This entry holds the band gaps of 9 crystals of space group I4/m, as calculated with HSE06 in VASP 6.6.1. These calculations start from structures relaxed earlier with PBE. The mean atomic mass column comes from the formulas, not from the calculations.

```
crystal	mean atomic mass (u)	band gap (eV)
Sr2ZrHfO6	54.09	5.4
Sr2ZrTiO6	41.03	4.1
PbTiO3	60.61	3.7
TiRuPb2O6	65.93	0.0
Ca2ScNbO6	31.40	4.7
TiSnPb2O6	67.70	3.5
Sr2ScNbO6	40.91	4.5
B2Te5	94.23	1.3
Sr2HfTiO6	49.76	4.2
```

In most pairs of crystals, the one with the higher mean atomic mass has the smaller band gap. Sr2ZrHfO6 and Sr2ZrTiO6 go against this tendency. Sr2ZrHfO6 has the higher mean atomic mass (54.09 u against 41.03 u), yet its band gap is larger (5.4 eV against 4.1 eV).

The band gap is largest for Sr2ZrHfO6, with 5.4 eV, and smallest for TiRuPb2O6, with 0.0 eV. Taking the 4 crystals that contain strontium separately, their mean band gap comes to 4.5 eV, while the others average 2.6 eV.

Whether all of these crystals can be made is not something these calculations can tell. Some exist only on paper.